# Table of density of states near the Fermi level and work function for films with (001) faces

This entry collects density of states near the Fermi level and work function for 11 films with (001) faces. The values come from PBEsol calculations carried out in VASP.

| crystal | crystal structure | film | DOS within 0.2 eV of the Fermi level (states/eV per atom) | work function (eV) |
|---|---|---|---|---|
| Zr2TiN3(001) | Immm | 14.1 Å | 0.473 | 2.92 |
| HfTi4N5(001) | Immm | 7.6 Å | 0.519 | 3.08 |
| Ta2C(001) | Pbcn | 10.7 Å | 0.509 | 3.62 |
| FeMoSi2(001) | P2_1 | 14.0 Å | 0.870 | 3.93 |
| CrMoSi2(001) | P2_1 | 4.7 Å | 0.853 | 4.19 |
| Ti4AlSi3(001) | – | 10 Å, Al at the surface | 0.785 | 4.25 |
| W2Mo5(001) | – | 11 Å, W at the surface | 0.933 | 4.26 |
| AlAu(001) | – | 12 Å, Al at the surface | 0.331 | 4.38 |
| NiCu4Ag2(001) | – | 8 Å, Ag at the surface | 0.414 | 4.48 |
| WMoSi4(001) | I4_1/amd | 11.7 Å | 0.400 | 4.50 |
| CoIr(001) | C2/m | 4.3 Å | 1.431 | 5.38 |

In terms of work function, CoIr(001) comes top with 5.38 eV and Zr2TiN3(001) bottom with 2.92 eV. Knowing the density of states near the Fermi level of a crystal in this set gives little indication of its work function. Splitting the table, the 3 crystals that contain titanium give a mean work function of 3.42 eV, while the others give 4.34 eV.